Listed here are 9 films with (11-20) faces together with their minimum direct gap, electron affinity and ionisation energy, each obtained from a PBEsol calculation in GPAW. Before these calculations, each structure was relaxed with PBE.

```
crystal            crystal structure                    film  minimum direct gap (eV)  electron affinity (eV)  ionisation energy (eV)
SrCaCu2Sb2(11-20)              P-3m1                   9.0 Å                    0.489                   3.020                     3.4
GaAlN2(11-20)                   P3m1                   7.9 Å                    2.066                   3.693                     5.8
GaAlP2(11-20)                    R3m                   3.9 Å                    2.132                   3.827                     5.9
Ga3Sb2As(11-20)                 P3m1                   8.6 Å                    0.876                   3.871                     4.6
Cd2TeS(11-20)                    R3m                   6.7 Å                    1.447                   4.134                     5.6
Bi2SbAs(11-20)                     –  9 Å, As at the surface                    0.248                   4.184                     4.4
B2PN(11-20)                      R3m                   5.8 Å                    1.129                   4.282                     5.4
ZnCdHgSe3(11-20)                P3m1                   8.6 Å                    1.106                   4.538                     5.6
Cd2SeS(11-20)                   R-3m                   7.9 Å                    0.209                   5.058                     5.3
```

There is a broad tendency for the minimum direct gap to follow the ionisation energy, so that a higher ionisation energy mostly comes with a larger minimum direct gap. Compare Cd2SeS(11-20) with SrCaCu2Sb2(11-20). The former has the higher ionisation energy, 5.3 eV against 3.4 eV, but its minimum direct gap is smaller, 0.209 eV against 0.489 eV. A mean minimum direct gap of 1.691 eV is found for the 3 crystals that contain gallium, compared with 0.771 eV for all other entries. No crystal here exceeds GaAlP2(11-20) in minimum direct gap, and none falls below Cd2SeS(11-20), whose value of 0.209 eV compares with 2.132 eV for GaAlP2(11-20).